Calculations with PET-OMAD-S in UPET provide the change in volume per atom, distance to the site's neighbours and substitution energy of 10 point defects in crystals that contain arsenic, which are given in the table below.

| crystal | crystal structure | defect | change in volume (%) | mean distance to neighbours (Å) | substitution energy (eV) |
|---|---|---|---|---|---|
| SrPd2As2 | I4/mmm | La-doped, cell of 25 atoms | −0.479 | 3.3349 | −0.7 |
| In3Sb2As | P-3m1 | Ge-doped, cell of 24 atoms | −0.644 | 2.8513 | 0.5 |
| GaIn2SbAs2 | P3m1 | Sn-doped, cell of 24 atoms | 1.456 | 2.6674 | 0.6 |
| GaIn4As5 | R3m | Ge-doped, cell of 30 atoms | 0.113 | 2.5803 | 1.1 |
| Ga2In5As5P2 | R3m | Ge-doped, cell of 42 atoms | 0.721 | 2.5297 | 1.3 |
| Al2Ga2BiAs3 | Pm | S-doped, cell of 32 atoms | −0.154 | 2.5200 | −0.4 |
| Al5AsP4 | R3m | Se-doped, cell of 40 atoms | −0.101 | 2.5155 | −0.7 |
| PdAs2 | Pa-3 | Se-doped, cell of 24 atoms | 0.404 | 2.5090 | −0.2 |
| CdGeAs2 | I-42d | Ga-doped, cell of 32 atoms | −0.192 | 2.4415 | −0.3 |
| Si3As4 | P-43m | P-doped, cell of 28 atoms | −0.903 | 2.2854 | −0.2 |

The distance to the site's neighbours ranges from 2.2854 Å for P-doped Si3As4 to 3.3349 Å for La-doped SrPd2As2. Sorting the crystals by substitution energy gives no recognizable order in the distance to the site's neighbours.

The energies listed are for neutral defects, where atoms are exchanged with the pure elements.